### Mean nearest-neighbour distance, minimum optical phonon frequency, density and maximum zone-centre phonon frequency without LO shift of crystals of space group P6_3/mmc

For 11 crystals of space group P6_3/mmc I calculated the mean nearest-neighbour distance, minimum optical phonon frequency, density and maximum zone-centre phonon frequency without LO shift with PBE in VASP 6.6.1. The results are in the table that follows.

<table>
<tr><th>crystal</th><th>mean nearest-neighbour distance (Å)</th><th>min. optical phonon at Γ (cm⁻¹)</th><th>density (g/cm³)</th><th>max. phonon at Γ, no LO shift (cm⁻¹)</th></tr>
<tr><td>AlAgO2</td><td>1.99</td><td>49.0</td><td>6.1</td><td>756.7</td></tr>
<tr><td>LiNbO2</td><td>2.13</td><td>65.1</td><td>5.6</td><td>686.0</td></tr>
<tr><td>WP2</td><td>2.26</td><td>72.8</td><td>8.1</td><td>553.0</td></tr>
<tr><td>Li3As</td><td>2.55</td><td>81.8</td><td>2.5</td><td>454.9</td></tr>
<tr><td>CuInS2</td><td>2.27</td><td>20.7</td><td>4.3</td><td>422.5</td></tr>
<tr><td>ScInSe3</td><td>2.69</td><td>22.6</td><td>4.8</td><td>294.1</td></tr>
<tr><td>Ba3BiP</td><td>3.25</td><td>−28.2</td><td>5.1</td><td>290.7</td></tr>
<tr><td>Ti3Ga</td><td>2.80</td><td>133.0</td><td>5.4</td><td>279.0</td></tr>
<tr><td>LaAlAu</td><td>2.89</td><td>60.2</td><td>8.2</td><td>253.8</td></tr>
<tr><td>SrPtAs</td><td>2.78</td><td>48.5</td><td>8.2</td><td>207.3</td></tr>
<tr><td>NaAuTe</td><td>2.97</td><td>12.1</td><td>6.9</td><td>127.1</td></tr>
</table>

The data show an inverse link between mean nearest-neighbour distance and maximum zone-centre phonon frequency without LO shift, although some crystals may not follow it. I find that Ba3BiP and SrPtAs break the tendency. Ba3BiP has the larger mean nearest-neighbour distance (3.25 Å to 2.78 Å), while its maximum zone-centre phonon frequency without LO shift, 290.7 cm⁻¹, is higher than that of SrPtAs, 207.3 cm⁻¹. No crystal in the table exceeds Ba3BiP in mean nearest-neighbour distance (3.25 Å), and none falls below AlAgO2 (1.99 Å).

The phonon table uses negative numbers for imaginary frequencies. If the table contains one, the structure is not stable in the form shown, and I treat it accordingly.